## Crystals of two elements: calculated degree of spin polarisation near the Fermi level, net spin moment per atom and density of states near the Fermi level

Calculations with LDA (VWN) in FLEUR supplied the degree of spin polarisation near the Fermi level, net spin moment per atom and density of states near the Fermi level shown here for 6 crystals of two elements. Prior to these calculations, r2SCAN was used to relax the structures. Values of mean atomic mass follow from the formula alone.

```
crystal  structure  degree of spin polarisation (%)  net moment per atom (μB)  DOS within 0.2 eV of the Fermi level (states/eV per atom)  mean atomic mass (u)
NiPt        P4/mmm                            33.74                       0.4                                                       1.74                   127
Ti3Co4      I4/mmm                            56.52                       0.7                                                       1.41                    54
VCl      rock salt                            79.72                       1.8                                                       1.69                    43
Mn2N         P-31m                             9.59                       1.3                                                       0.88                    41
Ag4Mo         I4/m                            55.34                       0.4                                                       0.67                   105
Ni7Sb        Fm-3m                            48.55                       0.2                                                       1.45                    67
```

Values of net spin moment per atom range from 0.2 μB for Ni7Sb up to 1.8 μB for VCl. Crystals with a higher mean atomic mass mostly have a smaller net spin moment per atom, though there are exceptions. For NiPt (mean atomic mass 127 u, net spin moment per atom 0.4 μB) and Ni7Sb (mean atomic mass 67 u, net spin moment per atom 0.2 μB), the tendency fails: the higher mean atomic mass belongs to NiPt, yet its net spin moment per atom is larger.